### Calculated formation energy, volume per atom, density and band gap of crystals of three elements

In this section we turn to 7 crystals of three elements, whose formation energy, volume per atom, density and band gap were calculated with PW91 using ABINIT and are set out in the table below.

```
crystal                    formation energy (eV/atom)  volume per atom (Å³)  density (g/cm³)  band gap (eV)
Na3SI (Pm-3m)                                 -1.1912                30.314              2.5          2.494
Zn2TeSe (P-4m2)                               -0.5768                26.392              5.3          0.835
NaCuCl2 (P4/mmm)                              -1.0195                19.521              3.3          0.265
TiMoSi2 (P-6m2)                               -0.3383                15.060              5.5          0.000
PbTiO3 (cubic perovskite)                     -2.3214                12.430              8.1          1.703
WSiC2 (R3m)                                    0.2608                11.762              8.3          0.000
MoSiC2 (R3m)                                   0.2418                11.718              5.2          0.000
```

The formation energies range from -2.3214 eV/atom for PbTiO3 up to 0.2608 eV/atom for WSiC2. The formation energy and the band gap tend to run in opposite directions: where the formation energy is higher, the band gap is mostly smaller. Compare Na3SI and PbTiO3. Although the formation energy of Na3SI is higher (-1.1912 eV/atom against -2.3214 eV/atom), its band gap (2.494 eV) is larger than the 1.703 eV of PbTiO3. Among the 3 crystals that contain silicon, the formation energy is 0.0548 eV/atom on average, while the remaining crystals give a mean of -1.2772 eV/atom. PW91 usually gives volumes slightly larger than measured ones, and therefore densities that are slightly too low.